Below are the effective electron mass, mean nearest-neighbour distance and minimum direct gap of 12 crystals that contain oxygen. All values come from calculations with LAK in VASP 6.6.1.

```
crystal             electron mass (mₑ)  mean nearest-neighbour distance (Å)  minimum direct gap (eV)
CaPbO3 (I4/mcm)                    0.2                               2.2307                     0.61
Mg2Bi2O7 (C2/m)                    0.2                               2.0274                     0.96
Mg2Sb2O7 (C2/m)                    0.4                               1.9169                     3.31
MgO (P4_2/mnm)                     0.4                               1.9524                     4.27
LaAl2BiO6 (P4/mmm)                 0.5                               2.0516                     3.80
SrLiZrNbO6 (F-43m)                 0.5                               2.1753                     2.98
BeSO4 (I-4)                        0.6                               1.4932                     8.00
NaSrHfNbO6 (F-43m)                 0.6                               2.1890                     3.02
ZnPb2O3 (C2/m)                     0.7                               2.1248                     2.20
LaAlO3 (R-3c)                      0.7                               2.0416                     4.59
TiO2 (P3_221)                      1.3                               1.8224                     4.06
CaCO3 (R-3c)                       1.6                               1.5064                     5.96
```

The mean nearest-neighbour distance ranges from 1.4932 Å for BeSO4 to 2.2307 Å for CaPbO3. Crystals with a larger mean nearest-neighbour distance mostly have a smaller minimum direct gap. The tendency does not hold for NaSrHfNbO6 and Mg2Bi2O7. Of the two, NaSrHfNbO6 has the larger mean nearest-neighbour distance (2.1890 Å against 2.0274 Å), while its minimum direct gap is larger: 3.02 eV against 0.96 eV. Nearly equal in mean nearest-neighbour distance, at 2.0274 Å and 2.0416 Å, Mg2Bi2O7 and LaAlO3 still differ clearly in minimum direct gap, at 0.96 eV and 4.59 eV.